We ran PBEsol+D3(BJ) calculations in VASP for 6 films that contain sulfur, and the table gives their electron affinity, ionisation energy and minimum direct gap. The geometries were taken from an earlier relaxation with r2SCAN.

| crystal | crystal structure | film | electron affinity (eV) | ionisation energy (eV) | minimum direct gap (eV) |
|---|---|---|---|---|---|
| LaSO(110) | Cmce | 10.7 Å | 1.878 | 3.696 | 1.95 |
| Zn2CdSeS2(100) | I-4m2 | 5.9 Å | 3.921 | 5.716 | 1.79 |
| La2SO2(10-11) | P-3m1 | 9.3 Å | 2.021 | 4.839 | 2.92 |
| Cu2S(001) | P4_32_12 | 13.0 Å | 3.735 | 4.611 | 0.91 |
| SrAgSF(100) | P4/nmm | 8.1 Å | 2.991 | 3.905 | 0.91 |
| Zn2BeSe2S(11-20) | P3m1 | 5.7 Å | 3.853 | 5.934 | 2.28 |

Crystals with a higher ionisation energy mostly have a larger electron affinity as well. Compare La2SO2(10-11) with Cu2S(001). With 4.839 eV, La2SO2(10-11) has a higher ionisation energy than Cu2S(001) (4.611 eV), and still its electron affinity of 2.021 eV is smaller than that of Cu2S(001), which is 3.735 eV. Of all entries, Zn2CdSeS2(100) has the largest electron affinity (3.921 eV) and LaSO(110) the smallest electron affinity (1.878 eV).